Calculated band gaps of crystals that contain selenium

The table lists the band gaps of 6 crystals that contain selenium, calculated with LDA in SIESTA. The crystal structures used here had previously been relaxed with PBE+D3(BJ). Unlike the other columns, the mean atomic mass is determined by the formula alone and was not calculated.

| crystal | structure | mean atomic mass (u) | band gap (eV) |
|---|---|---|---|
| Sn2Se3S | P-3m1 | 84.4 | 0.46 |
| In2SeS | P-6m2 | 85.2 | 0.36 |
| WSeC | Pmn2_1 | 91.6 | 0.00 |
| NbTeSe | P3m1 | 99.8 | 0.00 |
| Hf2Se3S | P3m1 | 104.3 | 0.19 |
| In6Te3Se2S | Cm | 105.1 | 0.00 |

Band gap and mean atomic mass are negatively correlated in this set: crystals whose band gap is larger mostly have a lower mean atomic mass. Compared with WSeC, Hf2Se3S combines a larger band gap (0.19 eV versus 0.00 eV) with a higher mean atomic mass (104.3 u versus 91.6 u), contrary to the tendency stated above.